Table of carbon interstitials with gap between filled and empty levels and defect formation energy

The table below lists the gap between filled and empty levels and defect formation energy of 9 carbon interstitials, all calculated with PBEsol in VASP 6.6.1.

| crystal | crystal structure | defect | gap between filled and empty levels (eV) | defect formation energy (eV) |
|---|---|---|---|---|
| GeSiC2 | R3m | C interstitial, cell of 29 atoms | 0.0 | 5.796 |
| SiC | Cm | C interstitial, cell of 25 atoms | 0.0 | 3.107 |
| VAlC2 | P6_3mc | C interstitial, cell of 33 atoms | 0.0 | 1.318 |
| C | diamond | C interstitial, cell of 33 atoms | 0.6 | 11.544 |
| CrAuS2 | R-3m | C interstitial, cell of 33 atoms | 0.3 | 3.400 |
| SiO2 | P4_2/mnm | C interstitial, cell of 25 atoms | 2.1 | 9.325 |
| CsCN | Amm2 | C interstitial, cell of 37 atoms | 2.6 | 0.380 |
| TiC | zinc blende | C interstitial, cell of 55 atoms | 0.0 | 0.657 |
| Ta2O5 | Cmmm | C interstitial, cell of 29 atoms | 1.7 | 3.723 |

The defect formation energy ranges from 0.380 eV for the C interstitial in CsCN up to 11.544 eV for the C interstitial in C. There is no clear trend linking defect formation energy and gap between filled and empty levels among the entries here.